Values of band gaps for crystals that contain aluminium

The 12 crystals that contain aluminium below are listed with their band gaps, computed by sX-LDA in VASP 6.6.1. All calculations use structures previously relaxed with r2SCAN. Mean atomic mass: computed from the formula, independent of the calculations.

| crystal | structure | mean atomic mass (u) | band gap (eV) |
|---|---|---|---|
| GaAlP2 | R3m | 39.66 | 1.9 |
| GaAlP2 | P-4m2 | 39.66 | 1.9 |
| Al3InSbN3 | Pm | 44.94 | 0.0 |
| AlAs | P4_2/mnm | 50.95 | 1.7 |
| AlAs | wurtzite | 50.95 | 2.1 |
| AlAs | zinc blende | 50.95 | 1.8 |
| Al3SbAsP | Imm2 | 51.43 | 1.4 |
| AlGa2In2P5 | R3m | 55.09 | 1.3 |
| Al2Cu3Ag | P3m1 | 58.75 | 0.0 |
| AlGa2In2As5 | I-4m2 | 77.07 | 0.8 |
| Al2CuAgTe4 | Aem2 | 91.97 | 0.7 |
| AlGa2In2Sb5 | R3m | 100.49 | 0.0 |

Crystals with a higher mean atomic mass tend to have a smaller band gap. An exception is Al3SbAsP: its mean atomic mass is higher than that of Al3InSbN3 (51.43 u against 44.94 u), yet its band gap is larger (1.4 eV against 0.0 eV).